## Table of band gaps for crystals with the rock-salt structure

For 6 crystals with the rock-salt structure, we calculated the band gaps with r2SCANh, using VASP 6.6.1, and gathered the results in the table. These calculations start from structures that had already been relaxed with another method, PBEsol. The mean atomic mass is simply worked out from the formula, not calculated like the other properties.

| crystal | mean atomic mass (u) | band gap (eV) |
|---|---|---|
| LiBr | 43 | 6.685 |
| KCl | 37 | 6.646 |
| NaBr | 51 | 5.646 |
| MgS | 28 | 4.071 |
| CaS | 36 | 3.375 |
| SrSe | 83 | 3.128 |

No crystal in the table exceeds the band gap of LiBr, at 6.685 eV, and none falls below that of SrSe, at 3.128 eV. In this set, the mean atomic mass does not follow the band gap in any obvious way.